## Minimum direct gap, effective electron mass and mean nearest-neighbour distance across a set of crystals that contain arsenic

Here we collect 10 crystals that contain arsenic and list their minimum direct gap, effective electron mass and mean nearest-neighbour distance. All values were calculated with PBEsol, using VASP 6.6.1.

```
crystal             minimum direct gap (eV)  electron mass (mₑ)  mean nearest-neighbour distance (Å)
Cs4AsF (R-3m)                          0.49               0.192                                3.105
Al3GaSb3As (Cm)                        0.38               0.058                                2.567
Al6InSb5As2 (Imm2)                     0.69               0.103                                2.608
AlGa5As6 (Pmm2)                        0.63               0.039                                2.452
Al2GaSbAs2 (Imm2)                      1.04               0.354                                2.487
Al6SbAs2P3 (C2)                        1.03               0.272                                2.419
Al3GaAsP3 (R3m)                        1.67               0.327                                2.374
Al2SbAs (F-43m)                        0.45               0.094                                2.529
ScAlIn2As4 (P3m1)                      0.52               0.075                                2.563
CsHgAs3O6 (R3)                         1.81               1.007                                1.912
```

You will see that effective electron mass and minimum direct gap tend to rise together: where the effective electron mass is larger, the minimum direct gap is mostly larger as well. A counterexample is Al2SbAs, which has a larger effective electron mass than AlGa5As6 (0.094 mₑ against 0.039 mₑ) and still a minimum direct gap that is smaller (0.45 eV against 0.63 eV). The largest minimum direct gap in the table belongs to CsHgAs3O6, at 1.81 eV, and the smallest to Al3GaSb3As, at 0.38 eV.